### Elastic constant C33, elastic constant C11, density and Poisson's ratio of crystals of three elements: calculated values

Calculations were carried out with the unnamed plane-wave code at the PBEsol level for 15 crystals of three elements. The elastic constant C33, elastic constant C11, density and Poisson's ratio obtained are listed below.

```
crystal    structure  C33 (GPa)  C11 (GPa)  density (g/cm³)  Poisson's ratio
TiMoN2          P312        805     538.90              7.4            0.227
Ta5RuW4       P4/mmm        432     418.63             17.7            0.337
Ti2SiN      P6_3/mmc        376     313.81              4.8            0.238
Ti2Si3C5        P3m1        359     366.06              3.5            0.302
Al5PtW2       P4/mmm        266     252.40              9.7            0.317
Ti3Al2Mo3        R32        265     247.41              6.6            0.342
AlGa4Co5      P4/mmm        263     260.10              8.7            0.314
CaZnO2          R-3m        244     225.10              5.0            0.339
La2ReO5         P4/n        161     238.31              7.9            0.311
SrPt2Si       P6_222        141     175.52             10.6            0.360
Sn2PbO4     P4_2/mbc        116      50.06              6.8            0.368
Al4GaAs5         I-4        108     116.99              4.0            0.264
MgHgS2          P3m1         88      82.60              5.0            0.374
ScAgSe2        I-42d         66      60.16              4.8            0.442
ScNbS4           I-4         23      16.19              2.7            0.285
```

A tendency is observed for the elastic constant C33 to be higher where the elastic constant C11 is higher. MgHgS2 goes against this: its elastic constant C11 is higher than that of Sn2PbO4 (82.60 GPa against 50.06 GPa), yet its elastic constant C33 is lower (88 GPa against 116 GPa).

The 4 crystals that contain titanium have a mean elastic constant C33 of 451 GPa, while the mean for the others is 173 GPa. The highest elastic constant C33 in the table is found for TiMoN2 (805 GPa), and the lowest for ScNbS4 (23 GPa).